The table lists density, volume per atom and density of states near the Fermi level for 10 crystals that contain calcium, calculated with PBE in VASP 6.6.1. The mean atomic mass follows from the chemical formula and is therefore not an output of the calculations.

```
crystal     structure  mean atomic mass (u)  density (g/cm³)  volume per atom (Å³)  DOS within 0.2 eV of the Fermi level (states/eV per atom)
CaLa5            C2/m                 122.4             5.37                 37.88                                                      1.668
CaSbI            Fmmm                  96.2             4.69                 34.10                                                      0.491
Sr3Ca      Cu3Au type                  75.7             2.45                 51.43                                                      1.247
CaZnCd           Ima2                  72.6             5.00                 24.13                                                      0.573
Ca2CdGe          Fmmm                  66.3             4.26                 25.83                                                      0.344
CaGe2            Cmmm                  61.8             4.32                 23.77                                                      0.419
CaAlCuAs2        Pmmm                  56.1             3.58                 26.04                                                      0.356
Ca2CdSnS4      P4/mmm                  54.9             3.94                 23.16                                                      0.085
CaSi2        I4_1/amd                  32.1             2.57                 20.76                                                      0.273
Ca2Mg3Si         R-3m                  30.2             2.01                 24.93                                                      0.669
```

The data show a tendency for a larger volume per atom to go with a higher mean atomic mass. Compare CaAlCuAs2 (volume per atom 26.04 Å³, mean atomic mass 56.1 u) with CaZnCd (volume per atom 24.13 Å³, mean atomic mass 72.6 u). Here the crystal with the larger volume per atom has the lower mean atomic mass. The largest value of volume per atom is found for Sr3Ca, the smallest for CaSi2. The two values are 51.43 Å³ and 20.76 Å³.